## A survey of sheets that contain molybdenum: computed electron affinity and ionisation energy

Calculations with GPAW 26.7.0 at the PBE level supply the electron affinity and ionisation energy of the 6 sheets that contain molybdenum assembled in the table. The structures had been optimised beforehand with rev-vdW-DF2, a different method from that of the present calculations.

| crystal | form | electron affinity (eV) | ionisation energy (eV) |
|---|---|---|---|
| WMoTe4 | single layer | 3.66 | 4.77 |
| MoTe2 | 2 layers | 3.82 | 4.78 |
| MoSe2 | single layer | 3.81 | 5.30 |
| MoS2 | single layer | 4.21 | 5.94 |
| WMoO6 | 2 layers | 7.01 | 8.13 |
| MoO3 | single layer | 6.82 | 8.45 |

In most of these crystals a higher ionisation energy is matched by a larger electron affinity, although this holds as a tendency rather than a rule. A counterexample is provided by MoSe2, whose ionisation energy is higher than that of MoTe2 (5.30 eV against 4.78 eV) while its electron affinity is smaller (3.81 eV against 3.82 eV). At one end of the range of ionisation energies stands MoO3 with 8.45 eV, at the other WMoTe4 with 4.77 eV.